The table holds calculated density and lattice parameter a of 11 crystals of space group R-3m that contain sulfur. Method: rVV10. Program: unnamed code.

| crystal | density (g/cm³) | a (Å) |
|---|---|---|
| Bi2Te2S | 7.14 | 4.3380 |
| PbAs2Te2S2 | 5.95 | 4.0668 |
| PbS2 | 6.16 | 4.0227 |
| GeSnSb4S8 | 4.50 | 3.9831 |
| Sb2S3 | 4.49 | 3.9701 |
| InS | 4.44 | 3.9525 |
| GaS | 3.76 | 3.6612 |
| Ga2S3 | 3.99 | 3.6025 |
| GeSb2S4 | 4.51 | 3.5526 |
| TiS2 | 2.93 | 3.4383 |
| MnS2 | 3.31 | 3.3626 |

The lattice parameter a is largest for Bi2Te2S (4.3380 Å) and smallest for MnS2 (3.3626 Å). Where the density is higher, the lattice parameter a is mostly larger too. GeSb2S4 does not follow this. Its density is higher than that of InS, 4.51 g/cm³ against 4.44 g/cm³. Yet its lattice parameter a is smaller: 3.5526 Å against 3.9525 Å.